**Overview of crystals that contain tellurium with calculated Debye temperature, band gap and longitudinal speed of sound**

We calculate the Debye temperature, band gap and longitudinal speed of sound of 12 crystals that contain tellurium with PBE, using VASP, and collect the values in the table below.

```
crystal            elastic Debye temperature (K)  band gap (eV)  longitudinal speed of sound (km/s)
Pb4Te3S (Pm-3m)                            184.0          0.147                                3.10
Hg3TeS2 (P3m1)                             145.0          0.000                                2.89
Mg2ZnTe2S (P3m1)                           203.0          0.582                                3.87
CaTe2 (Pa-3)                               150.6          1.723                                3.08
ZnCd4TeSe4 (R3m)                           181.9          0.000                                3.46
Cs2Na2TeS (P4mm)                           157.2          2.036                                2.82
Cd4Te3S (P-43m)                            165.1          0.501                                3.26
Hg3TeS2 (I-4m2)                            142.6          0.000                                2.90
Zn6Te4SeS (C222)                           237.8          0.949                                3.92
BeCd2Te2Se (P3m1)                          192.8          0.515                                3.50
InTe (Pnnm)                                147.1          0.305                                2.39
Zn4TeSeO2 (P-42m)                          265.9          0.000                                4.36
```

- Zn4TeSeO2 has the highest Debye temperature in the table, at 265.9 K, and Hg3TeS2 (I-4m2) the lowest, at 142.6 K.
- Ranking the crystals by longitudinal speed of sound and by Debye temperature gives broadly similar orders, with a higher longitudinal speed of sound usually meaning a higher Debye temperature.
- Hg3TeS2 (I-4m2) departs from this tendency: its longitudinal speed of sound is higher than that of Cs2Na2TeS (2.90 km/s against 2.82 km/s), yet its Debye temperature is lower (142.6 K against 157.2 K).
- The 4 crystals that contain zinc have a mean Debye temperature of 222.2 K, the others a mean of 160.6 K.

Measured band gaps are usually larger than those from PBE.